### Formation energies across crystals of space group Pmn2_1

The table lists the formation energies of 15 crystals of space group Pmn2_1, calculated with PBE in GPAW 26.7.0. The mean atomic mass does not come from the calculations. It follows from the formula. The calculations do not establish that all of these crystals can be made. Some of them are purely theoretical.

```
crystal     mean atomic mass (u)  formation energy (eV/atom)
Sr4PdPb                      111                      -0.451
LaAlNiSb                      87                      -0.521
ZrTiO4                        34                      -3.169
CoPtSiGe                      89                      -0.441
PtRuSiGe                      99                      -0.508
WBiSb                        172                       0.559
InCuSe2                       84                      -0.398
IrRuSi2                       87                      -0.628
NbBiO4                        61                      -2.033
Ti2NiIrGe2                    82                      -0.676
NiCuAuSn                     109                      -0.060
PdPtSiGe                     101                      -0.537
Mn3O2F4                       30                      -2.040
Nb2VN3                        46                      -1.118
Ti2Ni2PtGe                    80                      -0.558
```

A higher mean atomic mass tends to go with a higher formation energy. Compare PdPtSiGe with InCuSe2: PdPtSiGe has the higher mean atomic mass (101 u versus 84 u) but the lower formation energy (-0.537 eV/atom versus -0.398 eV/atom). ZrTiO4 shows the lowest formation energy, -3.169 eV/atom, and WBiSb the highest, 0.559 eV/atom. Crystals that contain oxygen (3 of them) reach a mean formation energy of -2.414 eV/atom, against -0.445 eV/atom for the rest.